Recorded below are the bulk modulus and density of states near the Fermi level of 20 crystals of two elements. Every value was calculated with PW91 using VASP.

```
crystal  structure  bulk modulus (GPa)  DOS within 0.2 eV of the Fermi level (states/eV per atom)
ScN      rock salt               201.8                                                        0.0
SiC      NiAs type               241.3                                                        0.1
SiC      rock salt               241.3                                                        0.2
HfRu     CsCl type               198.9                                                        0.2
MgAu     CsCl type                82.7                                                        0.3
MgAg     CsCl type                64.8                                                        0.3
ZrN      rock salt               251.1                                                        0.3
YCd3         Fm-3m                59.2                                                        0.3
Li3Ag        Fm-3m                26.3                                                        0.4
SiGe     NiAs type                70.9                                                        0.4
TaN      rock salt               331.8                                                        0.4
NaBi        P4/mmm                29.6                                                        0.4
AlNi     CsCl type               159.9                                                        0.4
AlCo     CsCl type               180.7                                                        0.4
ScSe     NiAs type                82.0                                                        0.7
ScTe     NiAs type                63.2                                                        0.8
AlRu     CsCl type               204.6                                                        0.8
AlFe     CsCl type               177.8                                                        1.1
FeRu     CsCl type               223.7                                                        1.4
TaNb     CsCl type               185.0                                                        1.5
```

No crystal in the table exceeds TaN in bulk modulus (331.8 GPa), and none falls below Li3Ag (26.3 GPa). Ordering the crystals by density of states near the Fermi level does not bring the bulk modulus into any recognisable order. For the 3 crystals that contain nitrogen, the mean bulk modulus comes to 261.6 GPa. The remaining crystals average 134.8 GPa.